### Substitution energy and maximum gap near the Fermi level in point defects in crystals that contain oxygen

This entry lists 15 point defects in crystals that contain oxygen together with their substitution energy and maximum gap near the Fermi level, which I obtained from PBE calculations in the unnamed plane-wave code.

| crystal | crystal structure | defect | substitution energy (eV) | max. gap near the Fermi level (eV) |
|---|---|---|---|---|
| Ti4Bi2O11 | C2/m | Pb-doped, cell of 34 atoms | 1.314 | 1.94 |
| Zn2SiSnO6 | R3 | Ag-doped, cell of 40 atoms | 3.574 | 1.31 |
| ScAl2InO6 | R3 | Y-doped, cell of 40 atoms | 0.039 | 3.24 |
| LiCoO2 | R-3m | Sn-doped, +2% biaxial strain in the (0001) plane, cell of 52 atoms | 0.234 | 0.84 |
| GaInO3 | Cm | As-doped, cell of 30 atoms | 4.331 | 0.31 |
| SrAg4PbO4 | C2 | N-doped, cell of 30 atoms | 3.957 | 1.24 |
| Si3Se2O4 | C2 | Ge-doped, cell of 27 atoms | 1.767 | 1.65 |
| YTaO4 | P2/c | Cl-doped, cell of 24 atoms | 5.161 | 3.46 |
| Zn3CdO4 | Cm | Y-doped, cell of 32 atoms | −4.236 | 0.47 |
| MgZnO2 | Cm | Se-doped, cell of 32 atoms | 4.124 | 0.94 |
| CdSO4 | Pmn2_1 | Ag-doped, cell of 24 atoms | 2.959 | 2.48 |
| NaNbO3 | R3c | F-doped, cell of 30 atoms | −0.636 | 1.94 |
| Zn2Al3InO8 | Cm | Li-doped, cell of 28 atoms | 0.548 | 2.52 |
| NaTi2BiO6 | C2/m | F-doped, cell of 30 atoms | 0.365 | 2.47 |
| BaSb2O6 | P-31m | Y-doped, cell of 54 atoms | 0.827 | 2.67 |

The substitution energy ranges from −4.236 eV for Y-doped Zn3CdO4 to 5.161 eV for Cl-doped YTaO4. Knowing the substitution energy of a crystal in this table tells me little about its maximum gap near the Fermi level.